### The Poisson's ratio, Young's modulus and mean nearest-neighbour distance of crystals of space group I-4m2

For 11 crystals of space group I-4m2 I calculated the Poisson's ratio, Young's modulus and mean nearest-neighbour distance with MACE-MPA-0, running the calculations in MACE 0.3.16. The results are in the table that follows.

```
crystal     Poisson's ratio  Young's modulus (GPa)  mean nearest-neighbour distance (Å)
LaNbSiGeO8            0.385                    101                               1.8096
MgGaCu2               0.366                     67                               2.6952
Zr2SiSnO8             0.352                    170                               1.8628
GaIn2Bi2P             0.349                     40                               2.6988
MgScSe2I              0.346                     34                               2.6925
ReMoB2                0.324                    431                               2.0872
Si8Ge3C5              0.324                    141                               2.0132
In5As2P3              0.321                     67                               2.6096
AlIn2As3              0.320                     63                               2.5859
AlGa2As3              0.293                     88                               2.4789
TiMnN                 0.166                    189                               2.0168
```

In this table I see no clear relation between the Young's modulus and the Poisson's ratio. The highest Poisson's ratio in the table belongs to LaNbSiGeO8, at 0.385, and the lowest to TiMnN, at 0.166.